A table of 7 crystals with the rock-salt structure is given below, with the volume per atom, Debye temperature and density of each. These quantities were computed with r2SCAN, and VASP 6.6.1 was used for the calculations.

```
crystal,volume per atom (Å³),elastic Debye temperature (K),density (g/cm³)
LiF,7.930,828,2.716
ZrN,12.069,670,7.239
TiP,15.470,608,4.231
ScAs,20.583,425,4.835
CoSe,14.815,367,7.729
InAs,22.965,255,6.860
InS,22.364,171,5.453
```

When the crystals are compared in pairs, the one with the larger volume per atom usually has the lower Debye temperature. An exception to this tendency is formed by TiP and CoSe. The volume per atom of TiP is larger (15.470 Å³ against 14.815 Å³), yet its Debye temperature (608 K) is higher than that of CoSe (367 K).